Minimum direct gap and formation energy of crystals that contain silicon

The table lists the minimum direct gap and formation energy of 9 crystals that contain silicon, calculated with PBEsol in the unnamed plane-wave code. The mean atomic mass is taken from the formula, not from any calculation.

```
crystal,mean atomic mass (u),minimum direct gap (eV),formation energy (eV/atom)
LiSiBO4 (I-4),15.7,7.0,-2.65
Si3GeO8 (R3m),23.7,4.7,-2.50
HfSi2SnO8 (P3m1),40.1,3.1,-2.40
SiGeSn2O8 (P2),38.8,2.1,-1.95
SiSn3O8 (C2/m),42.7,1.3,-1.93
MgGa2SiN4 (I-42m),31.0,3.0,-0.90
TiSi3C4 (P3m1),22.5,1.1,-0.17
SiGe4SnN8 (R3m),39.2,1.5,-0.14
HfSi4C5 (R3m),35.1,1.3,-0.14
```

As a rule, the formation energy is lower where the minimum direct gap is larger. Against this, SiGe4SnN8 has a larger minimum direct gap than SiSn3O8 (1.5 eV against 1.3 eV) but a higher formation energy (-0.14 eV/atom against -1.93 eV/atom). Averaged over the 5 crystals that contain oxygen, the formation energy is -2.29 eV/atom. Over the others it is -0.34 eV/atom.